# Crystals that contain tin and their calculated minimum direct gaps

What you see in the table are the minimum direct gaps of 10 crystals that contain tin, calculated with HSE06 using VASP. The geometry of each crystal comes from an earlier relaxation with r2SCAN+rVV10. The mean atomic mass is not a calculated result. It follows directly from the formula.

| crystal | structure | mean atomic mass (u) | minimum direct gap (eV) |
|---|---|---|---|
| SnSb2Te2Se2 | R3m | 111 | 0.219 |
| TiSn2Se3S3 | Cm | 69 | 1.225 |
| Sn8TeS7 | Cm | 81 | 1.312 |
| SnO | wurtzite | 67 | 1.839 |
| Sn8TeO7 | Cm | 74 | 1.857 |
| Zn2GeSn3O6 | P4mm | 55 | 2.577 |
| SnO | Pmn2_1 | 67 | 2.759 |
| Si3SnO6 | R3 | 30 | 2.990 |
| GeSnO4 | P-3m1 | 43 | 3.826 |
| Ge3SnO6 | R3 | 43 | 4.226 |

If you scan the minimum direct gap column, the top value belongs to Ge3SnO6 with 4.226 eV and the bottom value to SnSb2Te2Se2 with 0.219 eV. In general, a larger minimum direct gap comes with a lower mean atomic mass in this table, with some exceptions.

Ge3SnO6 and Si3SnO6 go against the trend. Ge3SnO6 has the larger minimum direct gap of the two (4.226 eV versus 2.990 eV), but its mean atomic mass of 43 u is higher than the 30 u we get for Si3SnO6. A quick split helps here: the 7 crystals that contain oxygen come to 2.868 eV in mean minimum direct gap, the others to 0.919 eV.

Whether all of these crystals can be made is not something these calculations show. Some exist only on paper.